Mean nearest-neighbour distance and formation energy of crystals of space group I4mm, computed values

Listed here are 10 crystals of space group I4mm together with their mean nearest-neighbour distance and formation energy, which were computed with MACE-MPA-0 using MACE 0.3.16. The mean atomic mass needs no calculation of the crystal and is obtained from the formula alone.

```
crystal,mean atomic mass (u),mean nearest-neighbour distance (Å),formation energy (eV/atom)
TaNbW3,165.08,2.7725,-0.085
Sr4Pd8BiSbAs4P2,94.71,2.7048,-0.740
GaMoAs,80.20,2.6598,-0.153
ZrPtGe3S7,60.72,2.4032,-0.302
HfGeN2O,59.03,1.9082,-1.236
SrLuGaO4,56.62,2.0582,-2.791
Al2CoRu,53.49,2.5183,-0.638
ZrNbAlN3,42.19,2.1011,-1.177
YSc3InN5,40.86,2.2507,-1.405
Sc2AlGa2N5,32.64,2.0425,-0.973
```

Among the entries, TaNbW3 has the largest mean nearest-neighbour distance at 2.7725 Å, while HfGeN2O has the smallest, at 1.9082 Å. In general, a larger mean nearest-neighbour distance goes along with a higher formation energy in this set.

This is not without exceptions. YSc3InN5, whose mean nearest-neighbour distance of 2.2507 Å is larger than that of Sc2AlGa2N5 (2.0425 Å), has a formation energy of -1.405 eV/atom, which is lower than the -0.973 eV/atom of Sc2AlGa2N5. SrLuGaO4 and Sc2AlGa2N5 nearly match in mean nearest-neighbour distance, at 2.0582 Å and 2.0425 Å, but not in formation energy, where they give -2.791 eV/atom and -0.973 eV/atom.

Whether every crystal listed here can be made is not something these calculations reveal, and some are known only as computed structures.